The values of formation energy and volume per atom in the table come from PBE calculations in VASP on 15 crystals of space group Cmmm that contain bismuth. The column for mean atomic mass follows directly from each formula and involves no calculation of the crystal.

| crystal | formation energy (eV/atom) | volume per atom (Å³) | mean atomic mass (u) |
|---|---|---|---|
| Sc2Al3BiO9 | -2.583 | 10.20 | 34.92 |
| La2Al3BiO9 | -2.882 | 11.02 | 47.45 |
| BiPO4 | -1.260 | 11.93 | 50.66 |
| BiVO4 | -1.647 | 13.14 | 53.99 |
| BiAsO4 | -1.011 | 13.29 | 57.98 |
| NbBiO4 | -2.007 | 14.45 | 60.98 |
| TaBiO4 | -2.096 | 14.54 | 75.65 |
| TaBiN2Cl2 | -0.410 | 19.22 | 81.47 |
| BiSbN2Cl2 | 0.259 | 20.24 | 71.61 |
| BiSbTe2O2 | -0.511 | 24.49 | 102.99 |
| TaBiS4 | -0.491 | 24.95 | 86.36 |
| Y11Co4Bi9 | -0.493 | 25.69 | 128.94 |
| NbBiSe4 | -0.347 | 28.75 | 102.96 |
| TaBiSe4 | -0.350 | 28.82 | 117.64 |
| Ba4BiSb | -0.816 | 45.48 | 146.68 |

A higher formation energy tends to go with a larger volume per atom in this set. An exception is BiSbN2Cl2, whose formation energy of 0.259 eV/atom is higher than that of Ba4BiSb (-0.816 eV/atom), while its volume per atom, 20.24 Å³, is smaller than that of Ba4BiSb, 45.48 Å³.